**Films with (001) faces that contain silicon: ionisation energy, minimum direct gap and electron affinity**

The table below gathers 9 films with (001) faces that contain silicon and gives their ionisation energy, minimum direct gap and electron affinity, all calculated with PBE in CP2K 2026.2. The geometry of each crystal came from an earlier relaxation with PBEsol, a method other than the one used for the values here.

| crystal | crystal structure | film | ionisation energy (eV) | minimum direct gap (eV) | electron affinity (eV) |
|---|---|---|---|---|---|
| Al2SiO5(001) | Cmcm | 9.1 Å | 8.03 | 5.208 | 2.93 |
| ZrSiO4(001) | I4_1/a | 13.1 Å | 7.55 | 4.155 | 3.46 |
| SiO2(001) | P4_32_12 | 8.8 Å | 8.13 | 3.598 | 4.56 |
| SiGeO4(001) | C2 | 19.0 Å | 8.22 | 2.812 | 5.41 |
| Si(001) | diamond | 4.1 Å, H-capped | 5.63 | 2.626 | 3.33 |
| TiSiO4(001) | P2/c | 6.7 Å | 5.97 | 1.883 | 4.30 |
| Zr5Si5S4O16(001) | – | 13 Å, S at the surface | 5.89 | 1.673 | 4.54 |
| Zr5Si5Se4O16(001) | – | 13 Å, Se at the surface | 4.62 | 0.783 | 4.19 |
| CaMgSi(001) | Pnma | 4.1 Å | 2.69 | 0.562 | 2.14 |

Broadly speaking, a larger minimum direct gap goes hand in hand with a higher ionisation energy in this table. Al2SiO5(001) and SiGeO4(001) go against the tendency: Al2SiO5(001) has the larger minimum direct gap of the two (5.208 eV against 2.812 eV), while its ionisation energy is lower (8.03 eV against 8.22 eV). At one end of the range stands Al2SiO5(001), whose minimum direct gap of 5.208 eV is the largest here. At the other end is CaMgSi(001), with 0.562 eV.